Lattice parameter a, density of states near the Fermi level and formation energy for a set of crystals of space group P4mm that contain rhodium

For 12 crystals of space group P4mm that contain rhodium, the lattice parameter a, density of states near the Fermi level and formation energy were calculated with PBEsol, using VASP. The values are collected below.

```
crystal,a (Å),DOS within 0.2 eV of the Fermi level (states/eV per atom),formation energy (eV/atom)
AlGaCu2Rh2Ru2,2.951,1.254,-0.179
CoPtRhRu,2.663,1.209,0.015
Ti3Ta2CuRh4,2.883,1.033,-0.493
Mn3Rh3Sn2,3.970,1.011,-0.094
AlNiCuRh,2.949,0.728,-0.239
NbAlRhRu,2.991,0.638,-0.622
TiAlCoRh,2.999,0.630,-0.752
Ti2Al3RhRu4,3.017,0.475,-0.790
Al2CuRh,3.201,0.425,-0.487
Al3NiPtRh,2.932,0.369,-0.895
Al3NiCuRh,2.942,0.307,-0.664
Al3NiRhRu,2.972,0.281,-0.828
```

The largest lattice parameter a in the set belongs to Mn3Rh3Sn2 at 3.970 Å, the smallest to CoPtRhRu at 2.663 Å. The densities of states near the Fermi level do not follow the lattice parameters a in any clear way in these data.